For 12 crystals of space group P-43m, the effective electron mass and mean nearest-neighbour distance were calculated with LDA using Quantum ESPRESSO. The results are tabulated below.

```
crystal,electron mass (mₑ),mean nearest-neighbour distance (Å)
Al4As3P,0.295,2.3969
Al4AsP3,0.291,2.3673
Zn4TeSe3,0.087,2.4450
Li2Zn3Te4,0.114,2.6224
Na2Zn3Te4,0.093,2.7297
NaLiZn3Te4,0.098,2.6450
Zn4Te3Se,0.086,2.5049
Al4Sb3As,0.169,2.5437
Al4SbAs3,0.150,2.4782
In3BP4,0.282,2.2109
Sr4Cl7F,0.430,2.8577
Ba4Cl5F3,0.455,2.9304
```

No clear relation between the mean nearest-neighbour distance and the effective electron mass was seen in this table.